**Crystals of space group I4_1/amd and their band gaps**

We ran PBEsol calculations in SIESTA on 11 crystals of space group I4_1/amd, and what you see in the table are the resulting band gaps. Just so it's clear, the relaxation of the structures was done earlier, with PBE. The mean atomic mass isn't something we calculated. It follows directly from the formula.

```
crystal  mean atomic mass (u)  band gap (eV)
Al2Mo                      50            0.0
NaReS4                     56            0.4
Ti2N                       37            0.0
NbBO4                      28            2.5
AgReS4                     70            1.2
MnCdSe2                    81            0.0
HfO2                       70            4.2
V2H                        34            0.0
MnPbSe2                   105            0.3
CaMnSe2                    63            1.0
TlReS4                     86            0.7
```

Knowing the mean atomic mass of a crystal in this table doesn't really tell you much about its band gap.

It helps to remember that PBEsol usually gives band gaps smaller than those measured.